The density, volume per atom and formation energy of 16 crystals that contain molybdenum have been calculated with r2SCAN, using the unnamed plane-wave code. The results are collected in the following table.

| crystal | density (g/cm³) | volume per atom (Å³) | formation energy (eV/atom) |
|---|---|---|---|
| WMo2S9 (P-3m1) | 3.624 | 25.364 | −0.0617 |
| TiMoN (R3m) | 7.197 | 12.139 | −0.8669 |
| HfNbMoC (P-6m2) | 10.163 | 15.496 | −0.2299 |
| Ta3MoN4 (P-6m2) | 13.605 | 10.601 | −1.1004 |
| HfMoSi4 (P4/mmm) | 7.342 | 14.580 | −0.3781 |
| CoMo2S4 (C2/m) | 5.920 | 15.191 | −0.7364 |
| CrMoP2 (P-3m1) | 6.532 | 13.339 | −0.5201 |
| Al2WMo5 (P-4m2) | 9.820 | 15.167 | −0.2308 |
| Rh8Mo (I4/mmm) | 12.226 | 13.871 | −0.1367 |
| HfMoCO (P3m1) | 11.032 | 11.381 | −1.0725 |
| Ti2WMoSi4 (Pmm2) | 6.841 | 14.802 | −0.2895 |
| W5Mo2 (Fmmm) | 16.646 | 15.834 | 0.0051 |
| CrW3Mo2N6 (R3) | 12.512 | 9.726 | −0.3670 |
| Nb2Mo3 (R-3m) | 9.533 | 16.502 | −0.1192 |
| IrRuWMo (Pmmm) | 16.154 | 14.728 | −0.1349 |
| Co3Mo3Si2Sn2 (Pm) | 8.276 | 15.214 | 0.0160 |

The formation energy ranges from −1.1004 eV/atom for Ta3MoN4 to 0.0160 eV/atom for Co3Mo3Si2Sn2. Crystals with a larger volume per atom tend to have a higher formation energy as well. This tendency is not followed by CoMo2S4 and Rh8Mo. Although CoMo2S4 has the larger volume per atom (15.191 Å³, compared with 13.871 Å³ for Rh8Mo), its formation energy of −0.7364 eV/atom is lower than the −0.1367 eV/atom of Rh8Mo.

It is not shown by calculations of this kind whether all of these crystals can be made, and some of them exist only on paper.